We consider 9 crystals that contain iron. Their mean nearest-neighbour distance and maximum atomic spin moment were calculated at the PBE level with VASP 6.6.1 and are listed in the table. The mean atomic mass is given for reference and follows from the formula, not from the calculations.

| crystal | structure | mean nearest-neighbour distance (Å) | mean atomic mass (u) | max. spin moment of an atom (μB) |
|---|---|---|---|---|
| Ta3Fe | Fm-3m | 2.7593 | 150 | 0.47 |
| HfFe6Si6 | P6/mmm | 2.4114 | 52 | 1.24 |
| KFe2S6 | Fd-3m | 2.3736 | 38 | 1.76 |
| Fe3Co2NiSn6 | Cmmm | 2.6281 | 88 | 2.06 |
| Fe7Co | Im-3m | 2.4604 | 56 | 2.44 |
| HfInFe2Sb | I4mm | 2.7017 | 105 | 2.56 |
| Fe3Co5 | Pmm2 | 2.4247 | 58 | 2.72 |
| FeCoNiPd | P31m | 2.5584 | 70 | 2.93 |
| MnFe2Ni8Pd | P4mm | 2.5128 | 62 | 3.36 |

- The largest mean nearest-neighbour distance in the table belongs to Ta3Fe (2.7593 Å), and the smallest to KFe2S6 (2.3736 Å).
- As a rule, though not without exceptions, the crystals with the higher mean atomic masses also show the larger mean nearest-neighbour distances.
- Compared with Fe7Co, Fe3Co5 has a higher mean atomic mass (58 u versus 56 u) but a mean nearest-neighbour distance that is smaller (2.4247 Å versus 2.4604 Å), contrary to the general tendency.